## Table of mean nearest-neighbour distance and formation energy for crystals that contain tungsten

Calculations with optB88-vdW, run in SIESTA 5.4.2, provide the mean nearest-neighbour distance and formation energy of the 18 crystals that contain tungsten below. The formula of each crystal fixes its mean atomic mass, so this column is not a calculated result.

```
crystal     structure  mean atomic mass (u)  mean nearest-neighbour distance (Å)  formation energy (eV/atom)
Na2WO4         spinel                 41.97                                 1.98                     -2.4702
HfW3O8           C2/m                 71.50                                 2.00                     -2.4900
HfTaW2O8          P-1                 71.26                                 2.01                     -2.6972
HfTa2WO8          P-1                 71.02                                 2.03                     -2.8927
W3Se4O5          Amm2                 78.95                                 2.04                     -1.1911
TaNb2W3C5          Cm                 88.94                                 2.14                     -0.3316
Nb3W3C5            Cm                 80.94                                 2.14                     -0.3266
Ta3WC4          Pm-3m                 96.84                                 2.23                     -0.5176
WMoS4             R3m                 68.01                                 2.43                     -1.1825
TaAl2W3Mo2         C2                122.29                                 2.59                     -0.1358
Cu7W            Fm-3m                 78.58                                 2.61                      0.3359
W3MoSi8          P2/m                 72.68                                 2.62                     -0.2213
TaWSi2Ge2      P4/mmm                 94.37                                 2.69                     -0.0638
Re2W2Te7Se         Pm                142.69                                 2.72                      0.0218
ZrWTe2S2        P-6m2                 99.06                                 2.72                     -0.7126
W2Mo2Te7Se         Pm                127.65                                 2.75                     -0.1461
Ir7W            Fm-3m                191.17                                 2.75                     -0.1335
Ta3Nb3W2         Pmmm                148.66                                 2.83                     -0.0268
```

- Ta3Nb3W2 shows the largest mean nearest-neighbour distance in the table, at 2.83 Å, while Na2WO4 shows the smallest mean nearest-neighbour distance, at 1.98 Å.
- Crystals with a higher mean atomic mass tend to have a larger mean nearest-neighbour distance as well, though not in every case.
- Against the trend, the mean nearest-neighbour distance of W3Se4O5 is smaller than that of WMoS4, 2.04 Å against 2.43 Å, although its mean atomic mass is higher, 78.95 u against 68.01 u.
- A similar mean atomic mass does not mean a similar mean nearest-neighbour distance: HfTaW2O8 has 71.26 u and 2.01 Å, W3MoSi8 has 72.68 u and 2.62 Å.